This table holds calculated volumes per atom for 16 crystals of four elements. The method was MACE-MPA-0+D3(BJ), run in MACE 0.3.16. Bear in mind that the mean atomic mass is not a computed value. The formula fixes it.

```
crystal,mean atomic mass (u),volume per atom (Å³)
ZnCdTeSe (P3m1),96,28.624
Ba2CaSbN (P4/mmm),90,29.349
Mn2CuBiSe4 (Cm),87,24.370
GaInAsP (Pmm2),73,24.328
Ta2AgBiO7 (P4/mmm),72,14.848
ZrTiPb2O6 (P4mm),65,13.818
Nb2BiSbCl16 (C2),54,28.961
SiGe2Sn3C6 (Cm),50,13.667
Ba3ZrTi2O9 (P4mm),50,13.696
Na2BiSbO6 (R3),47,13.636
CaTaNbO6 (F-43m),46,13.852
SiGeSn2O8 (P3),39,19.767
Ca2TiSnO6 (P4/mmm),34,12.359
Al2GaInO6 (Cm),33,10.947
Ti4SN4O (Cm),30,16.756
Na3LiC2O6 (Cm),16,11.481
```

- Of all the crystals here, Ba2CaSbN has the largest volume per atom: 29.349 Å³. At the other end sits Al2GaInO6, with 10.947 Å³.
- Here mean atomic mass and volume per atom mostly rise together. A higher mean atomic mass usually comes with a larger volume per atom.
- SiGe2Sn3C6 and Ti4SN4O break the pattern. With 50 u against 30 u, SiGe2Sn3C6 has the higher mean atomic mass. Its volume per atom of 13.667 Å³ is smaller than the 16.756 Å³ of Ti4SN4O.
- ZrTiPb2O6 and SiGeSn2O8 also break the pattern. ZrTiPb2O6 has the higher mean atomic mass, at 65 u against 39 u. Yet its volume per atom is smaller: 13.818 Å³ against 19.767 Å³.
- The mean volume per atom is 14.116 Å³ for the 10 crystals that contain oxygen, and 24.883 Å³ for the rest.

Whether each crystal can be made is not shown by these calculations. Some exist only on paper.